## Maximum zone-centre phonon frequency without LO shift and volume per atom of crystals of space group Pmma

We calculated the maximum zone-centre phonon frequency without LO shift and volume per atom of 20 crystals of space group Pmma with PBEsol, using the unnamed code. The table collects the results. Unlike the other columns, the mean atomic mass is taken from the formula alone.

```
crystal  max. phonon at Γ, no LO shift (cm⁻¹)  mean atomic mass (u)  volume per atom (Å³)
RuMo                                      214                  98.5                 14.33
TiIr                                      267                 120.0                 14.68
CoMo                                      264                  77.4                 12.48
PtMo                                      227                 145.5                 14.88
ZrTaN2                                    669                  75.0                 11.04
TaNbN2                                    669                  75.5                 10.44
NiMo                                      258                  77.3                 12.70
LaZrNO2                                   883                  55.2                 14.16
VPt                                       265                 123.0                 13.78
LaHfNO2                                   898                  72.7                 13.90
TaMoN2                                    659                  76.2                 10.15
AgMo                                      207                 101.9                 15.79
ZrTiO4                                    669                  33.8                 12.74
NiW                                       253                 121.3                 12.91
TiCu                                      277                  55.7                 13.67
IrMo                                      226                 144.1                 14.52
TaNbC2                                    749                  74.5                 10.96
VCrB4                                     963                  24.4                  7.56
HfSnO4                                    946                  60.2                 20.34
TiPd                                      247                  77.1                 15.09
```

The maximum zone-centre phonon frequency without LO shift ranges from 207 cm⁻¹ for AgMo up to 963 cm⁻¹ for VCrB4. Crystals with a higher maximum zone-centre phonon frequency without LO shift mostly have a lower mean atomic mass.

TiIr and TiPd go against this. TiIr has the higher maximum zone-centre phonon frequency without LO shift, 267 cm⁻¹ to 247 cm⁻¹, while its mean atomic mass of 120.0 u is higher than the 77.1 u of TiPd. If we group by whether the crystals contain oxygen, the 4 that do average 849 cm⁻¹ in maximum zone-centre phonon frequency without LO shift, and the others 401 cm⁻¹.